Data set of crystals that contain oxygen with Debye temperature, elastic constant C13, minimum direct gap and elastic constant C44

Listed below are the Debye temperature, elastic constant C13, minimum direct gap and elastic constant C44 of 8 crystals that contain oxygen, as calculated with PBE in the unnamed plane-wave code.

| crystal | elastic Debye temperature (K) | C13 (GPa) | minimum direct gap (eV) | C44 (GPa) |
|---|---|---|---|---|
| LuInCu2O4 (P-3m1) | 318.1 | 91 | 0.750 | 17.2 |
| ScPO4 (I-4) | 352.7 | 42 | 5.189 | 19.0 |
| GeO2 (P4_12_12) | 330.5 | 10 | 3.253 | 42.0 |
| SiO2 (P3_121) | 559.1 | 8 | 5.976 | 52.1 |
| HfTiAlCuO6 (R3) | 474.5 | 92 | 1.098 | 53.6 |
| ZrHfSiGeO8 (I-4) | 560.3 | 133 | 4.196 | 69.1 |
| MgSiO3 (R-3) | 893.4 | 68 | 5.934 | 91.5 |
| SiO2 (rutile) | 1139.6 | 178 | 5.040 | 226.8 |

As a tendency, Debye temperature and elastic constant C44 rise together. Entries with a higher Debye temperature generally show a higher elastic constant C44. For ScPO4 and GeO2 the tendency is reversed: Debye temperature 352.7 K against 330.5 K, elastic constant C44 19.0 GPa against 42.0 GPa, so ScPO4 has the higher Debye temperature but the lower elastic constant C44. A mean Debye temperature of 788.1 K is found for the 4 crystals that contain silicon, and one of 368.9 K for all others.